The table lists the volume per atom and Debye temperature of 12 crystals of space group R-3m, calculated with SevenNet-l3i5 in SevenNet.

```
crystal     volume per atom (Å³)  elastic Debye temperature (K)
Mg2Al3GaO8                  10.0                            734
Mg2Ga3InO8                  11.4                            526
Y4AlN5                      13.6                            517
Hf2Cr3CN4                   10.2                            498
AlIn4N5                     12.1                            479
FeCoNi2                     10.9                            475
Mg2GaIn3O8                  12.7                            463
Hf4TiN5                     11.3                            461
Ti2Co3Ir3                   13.4                            345
BaPd4O8                     16.2                            316
YAgF4                       15.5                            266
GaInSb2                     26.8                            159
```

The largest volume per atom in the table belongs to GaInSb2, at 26.8 Å³, and the smallest volume per atom to Mg2Al3GaO8, at 10.0 Å³. A larger volume per atom generally goes with a lower Debye temperature, although not in every case. The tendency does not hold for Y4AlN5 and Hf4TiN5. Although Y4AlN5 has a larger volume per atom, 13.6 Å³ compared with 11.3 Å³, its Debye temperature of 517 K is higher than the 461 K of Hf4TiN5. Mg2Al3GaO8 and Hf2Cr3CN4 have nearly the same volume per atom, 10.0 Å³ and 10.2 Å³, but their Debye temperature differs clearly, 734 K against 498 K.